Collected here are the surface energy, density of states near the Fermi level and work function of 12 films that contain titanium, as obtained from PBEsol calculations in GPAW.

| crystal | crystal structure | film | surface energy (J/m²) | DOS within 0.2 eV of the Fermi level (states/eV per atom) | work function (eV) |
|---|---|---|---|---|---|
| CeTiS2(11-20) | R-3m | 7.5 Å | 1.111 | 2.24 | 2.966 |
| Ti3O2(10-11) | R-3c | 6.3 Å | 1.999 | 0.73 | 2.983 |
| Ti2NbN3(110) | I4/mmm | 8.6 Å | 1.436 | 0.48 | 2.990 |
| Ti4CN(100) | I-4m2 | 8.3 Å | 2.029 | 0.56 | 3.545 |
| HfTi3N2(010) | Amm2 | 7.0 Å | 2.427 | 0.84 | 3.642 |
| Ti2O3(10-11) | R-3c | 6.3 Å | 1.793 | 0.42 | 3.812 |
| Ti2Mo2CN(100) | Imm2 | 8.4 Å | 2.209 | 0.86 | 3.838 |
| TiCoSi(10-10) | P-62m | 15.5 Å | 3.107 | 0.89 | 3.979 |
| Ti2WGe6(001) | C222 | 20.1 Å | 1.684 | 0.52 | 3.993 |
| ZrTiSi4(001) | P2/c | 6.4 Å | 2.212 | 0.47 | 4.204 |
| TiVMnCo(110) | P4mm | 8.2 Å | 2.619 | 0.84 | 4.552 |
| TiRuO4(100) | Cmmm | 6.5 Å | 0.965 | 0.69 | 5.774 |

No clear relation between surface energy and work function appears in this table. Among these crystals, the largest work function belongs to TiRuO4(100) (5.774 eV) and the smallest work function to CeTiS2(11-20) (2.966 eV).